**Calculated work function and density of states near the Fermi level of films with (001) faces that contain niobium**

In what follows, 10 films with (001) faces that contain niobium are compared by their work function and density of states near the Fermi level, all calculated with PBE in VASP 6.6.1. The crystal structures had been relaxed with PBEsol before these calculations.

```
crystal,crystal structure,film,work function (eV),DOS within 0.2 eV of the Fermi level (states/eV per atom)
Ti2NbN3(001),I4/mmm,6.4 Å,3.020,0.352
NbC(001),rock salt,6.7 Å,3.498,0.401
NbGe2(001),I4/mmm,4.2 Å,4.321,0.688
Nb(001),bcc,4.9 Å,3.655,0.927
NbH(001),I4/mmm,7.9 Å,3.662,0.793
NbAl12(001),Im-3,11.4 Å,4.116,0.430
Ta2NbC3(001),Immm,4.7 Å,4.174,0.703
NbB(001),Cmcm,9.5 Å,3.385,0.306
Zr3Hf4NbSi8(001),–,"12 Å, Nb at the surface",3.516,0.508
Ti3Nb2N5(001),Immm,22.8 Å,3.427,0.462
```

A larger work function is, for the most part, accompanied by a higher density of states near the Fermi level. One exception is NbGe2(001): its work function is larger than that of Nb(001) (4.321 eV against 3.655 eV), yet its density of states near the Fermi level, 0.688 states/eV per atom, is lower than that of Nb(001), 0.927 states/eV per atom. A further exception is found for NbAl12(001) and Zr3Hf4NbSi8(001). NbAl12(001) has the larger work function (4.116 eV against 3.516 eV), yet its density of states near the Fermi level of 0.430 states/eV per atom is lower than the 0.508 states/eV per atom of Zr3Hf4NbSi8(001). Of the crystals listed, Nb(001) has the highest density of states near the Fermi level, 0.927 states/eV per atom, and NbB(001) the lowest, 0.306 states/eV per atom.